## Calculated lattice parameter c and phonon-limited electron mobility at 300 K for crystals of space group R3m that contain hydrogen

In this section we look at 6 crystals of space group R3m that contain hydrogen, whose lattice parameter c and phonon-limited electron mobility at 300 K were calculated with r2SCAN in VASP 6.6.1 and are given in the table below. Mobilities combine HSE06 bands (VASP) with GGA electron–phonon couplings (Quantum ESPRESSO).

| crystal | c (Å) | electron mobility at 300 K (cm²/(V s)) |
|---|---|---|
| SrSbH | 10.88 | 77.34 |
| BaSbH | 11.47 | 57.79 |
| BaAsH | 10.86 | 44.73 |
| SrAsH | 10.25 | 64.64 |
| SrPH | 10.03 | 66.02 |
| BaPH | 10.65 | 42.80 |

Of the crystals in the table, SrSbH has the highest phonon-limited electron mobility at 300 K, 77.34 cm²/(V s), and BaPH the lowest, 42.80 cm²/(V s). Setting the lattice parameter c beside the phonon-limited electron mobility at 300 K, we see no recognizable trend in the values of this table. Splitting the table into the 3 crystals that contain strontium and those that do not, we find mean values of the phonon-limited electron mobility at 300 K of 69.33 cm²/(V s) and 48.44 cm²/(V s) respectively. In the series SrPH 66.02 cm²/(V s), SrAsH 64.64 cm²/(V s), SrSbH 77.34 cm²/(V s), only one element changes, moving down a group of the periodic table, yet the phonon-limited electron mobility at 300 K neither rises nor falls all the way. A similar lattice parameter c does not guarantee a similar phonon-limited electron mobility at 300 K. For SrSbH and BaAsH the lattice parameter c is 10.88 Å and 10.86 Å, but the phonon-limited electron mobility at 300 K is 77.34 cm²/(V s) and 44.73 cm²/(V s).